The following table gives Fermi velocities for 6 crystals that contain cobalt, as calculated by VASP 6.6.1 at the PBEsol level. Structure relaxation was carried out with LDA prior to the calculations reported here. The mean atomic mass is not a calculated result. It follows from the chemical formula.

| crystal | mean Fermi velocity (×10⁵ m/s) | mean atomic mass (u) |
|---|---|---|
| CoNiCuPt (Pmmm) | 2.563 | 94.1 |
| MnCoNiPt (Pmmm) | 2.894 | 91.9 |
| FeCoNiPt (Pmmm) | 3.774 | 92.1 |
| Co2Pd (CdI2 type) | 3.884 | 74.8 |
| Al2CoNi (P4/mmm) | 3.922 | 42.9 |
| Ga2CoRu (P4/mmm) | 4.213 | 74.9 |

Fermi velocity: maximum 4.213 ×10⁵ m/s for Ga2CoRu, minimum 2.563 ×10⁵ m/s for CoNiCuPt. A higher mean atomic mass mostly goes with a lower Fermi velocity. The tendency does not hold for FeCoNiPt compared with MnCoNiPt. Although FeCoNiPt has the higher mean atomic mass (92.1 u, against 91.9 u for MnCoNiPt), its Fermi velocity of 3.774 ×10⁵ m/s is higher than the 2.894 ×10⁵ m/s of MnCoNiPt. With mean atomic mass values of 91.9 u and 92.1 u, MnCoNiPt and FeCoNiPt are close in mean atomic mass. Their Fermi velocity differs clearly: 2.894 ×10⁵ m/s against 3.774 ×10⁵ m/s.